# Calculated mean nearest-neighbour distance, band gap and electron affinity for single layers

Here are 11 single layers with their mean nearest-neighbour distance, band gap and electron affinity. The values come from RPBE calculations run in SIESTA.

```
crystal  mean nearest-neighbour distance (Å)  band gap (eV)  electron affinity (eV)
CoCl2                                 2.4780           0.42                    5.70
CrCl3                                 2.3872           1.68                    4.99
HfSe2                                 2.7167           0.81                    4.78
CrI3                                  2.7895           1.14                    4.50
TaReS4                                2.4324           1.07                    4.41
BP                                    1.8822           0.96                    4.10
BSb                                   2.1792           0.42                    3.97
BAs                                   1.9847           0.85                    3.97
SnO                                   2.3032           2.92                    1.90
CdPb3O4                               2.3043           2.26                    1.60
BN                                    1.4608           4.54                    1.29
```

There is a rough trend. A larger electron affinity usually comes with a larger mean nearest-neighbour distance. Compare BP and CdPb3O4: BP has an electron affinity of 4.10 eV and CdPb3O4 one of 1.60 eV, so BP has the larger electron affinity. Its mean nearest-neighbour distance is smaller, though: 1.8822 Å for BP, 2.3043 Å for CdPb3O4.